Using UPET 0.3.1 and PET-OMAD-S, the change in volume per atom and distance to the site's neighbours were calculated for 17 point defects in crystals that contain niobium, as listed in the table below.

```
crystal     crystal structure                                                             defect  change in volume (%)  mean distance to neighbours (Å)
NbWCN                    P3m1                                         Sn-doped, cell of 36 atoms                   1.5                            2.270
NbReSi                  P-62m                                                           16.7% Ge                   1.2                            2.488
Nb3W3C5                    Cm                                                           16.7% Sc                   1.7                            2.221
HfNbC2                 P4/mmm                                         Ti-doped, cell of 32 atoms                  -1.2                            2.210
NbMo                CsCl type                                                           12.5% Hf                   0.9                            2.802
HfTiNbC3                 P3m1                                                             25% Zr                   0.3                            2.282
Hf2Ta2NbC5                R3m                                         Sc-doped, cell of 30 atoms                   0.5                            2.271
NbSb2                    C2/m                                                              25% W                  -1.5                            2.887
NbMoN2                   Pmm2                                                              25% C                   0.8                            2.192
NbSi3C4                  P3m1                                          B-doped, cell of 32 atoms                   0.7                            2.061
NbP                      Imm2  Sn-doped, −3% biaxial strain in the (100) plane, cell of 36 atoms                   1.2                            2.644
NbN                 NiAs type                                                           12.5% Ta                   0.0                            2.183
NbSiC2                  P-4m2                                          N-doped, cell of 32 atoms                  -0.7                            1.978
TaNb2V3N6               P-6m2                                                            16.7% C                   0.9                            2.195
NbW2CN2                  Amm2                                                              10% O                   0.4                            2.243
TaNb4N5                  Amm2                                                           12.5% Zr                   1.2                            2.260
Ta3Nb2C5                 R-3m                                                            6.67% B                   0.5                            2.261
```

Looking at the distance to the site's neighbours, N-doped NbSiC2 is at the low end of the table with 1.978 Å and NbSb2 with 25% W at the high end with 2.887 Å. Knowing the distance to the site's neighbours of a crystal in this table tells you little about its change in volume per atom.